For 13 crystals that contain germanium, the maximum zone-centre phonon frequency without LO shift and minimum optical phonon frequency were calculated with MACE-MPA-0 using MACE, and the values are given below. The mean atomic mass in the table is not a result of the calculations but follows from the formula.

```
crystal              max. phonon at Γ, no LO shift (cm⁻¹)  mean atomic mass (u)  min. optical phonon at Γ (cm⁻¹)
Ge2BiSbTe5 (Cm)                                     156.2                123.78                              −74
Ge2SnPb (R3m)                                       174.7                117.79                               30
RuGe2 (Cmce)                                        236.2                 82.11                               27
Pd2Ru3Si3Ge2 (Cmmm)                                 269.5                 74.56                              −47
CoPd2IrGe2 (P4/nmm)                                 272.2                101.54                               21
Al2Co9Ge (P4/mmm)                                   304.8                 54.75                               96
Ti3NbSi2Ge2 (Pmmm)                                  331.9                 54.74                               36
CoPtSiGe (Pm)                                       359.6                 88.68                               74
Ti2W2SiGe (P4mm)                                    365.6                 94.02                              121
Ge3C (P-6m2)                                        616.7                 57.48                               49
Mn6SiGeC2 (P4/mmm)                                  625.6                 45.44                               59
GeSnO3 (Amm2)                                       670.4                 47.87                             −239
YTlGe2N4 (I-4)                                      691.7                 61.82                               77
```

A tendency is seen for the mean atomic mass to fall as the maximum zone-centre phonon frequency without LO shift rises: a higher maximum zone-centre phonon frequency without LO shift mostly goes with a lower mean atomic mass. Against the trend, a higher maximum zone-centre phonon frequency without LO shift is found for Ti2W2SiGe than for Pd2Ru3Si3Ge2 (365.6 cm⁻¹ and 269.5 cm⁻¹), whereas the mean atomic mass of Ti2W2SiGe is higher: 94.02 u, compared with 74.56 u. The lowest maximum zone-centre phonon frequency without LO shift was calculated for Ge2BiSbTe5 and the highest for YTlGe2N4, with values of 156.2 cm⁻¹ and 691.7 cm⁻¹ respectively. Imaginary phonon frequencies are reported as negative values in the table below. Any structure for which such a value is found is not stable in the given form.